Listed here are 6 crystals that contain calcium together with their band gap and Poisson's ratio. The values were computed with r2SCAN+D3(BJ) in VASP.

```
crystal                    band gap (eV)  Poisson's ratio
CaH2 (fluorite)                    0.526            0.203
SrCaH4 (P4/mmm)                    0.613            0.212
CaO (rock salt)                    4.185            0.215
Ca2Si (antifluorite)               0.758            0.216
BaCaSn2O6 (Fm-3m)                  2.093            0.251
CaSnO3 (cubic perovskite)          2.650            0.272
```

The data show that a larger band gap is usually found alongside a higher Poisson's ratio. An exception is found in BaCaSn2O6 and CaO: the Poisson's ratio of BaCaSn2O6 is higher (0.251 against 0.215), but its band gap of 2.093 eV is smaller than the 4.185 eV of CaO. Of all entries, CaSnO3 has the highest Poisson's ratio (0.272) and CaH2 the lowest (0.203).